Table of mean nearest-neighbour distance and density of states near the Fermi level for crystals that contain silicon

This section records the mean nearest-neighbour distance and density of states near the Fermi level calculated for 14 crystals that contain silicon. All values came from LDA calculations carried out in SIESTA.

```
crystal	mean nearest-neighbour distance (Å)	DOS within 0.2 eV of the Fermi level (states/eV per atom)
PdSi (CsCl type)	2.6083	0.34
Ti2WMoSi4 (Pm)	2.4904	0.54
SiGe2Pb (P3m1)	2.4902	0.13
Pt4SiGe (P4/mmm)	2.4606	0.27
Pd3Si2 (P-3m1)	2.4523	0.47
Ir4SiGe3 (Pm)	2.4490	0.53
PdPtSi (P-62m)	2.4254	0.17
Si3Ge4Sn (R3m)	2.4191	0.05
NiPtSi2 (Pmc2_1)	2.3025	0.24
Ni2Si (antifluorite)	2.2521	0.67
Si7C (R3m)	2.1749	0.08
ZrSi3Ge2C2 (R3m)	2.1442	0.38
HfSi4Ge2C3 (Imm2)	2.0083	0.24
Si5GeC4 (R3m)	1.8864	0.21
```

The density of states near the Fermi level ranged from 0.05 states/eV per atom for Si3Ge4Sn to 0.67 states/eV per atom for Ni2Si. Across these crystals, the density of states near the Fermi level varied without any evident pattern with respect to the mean nearest-neighbour distance.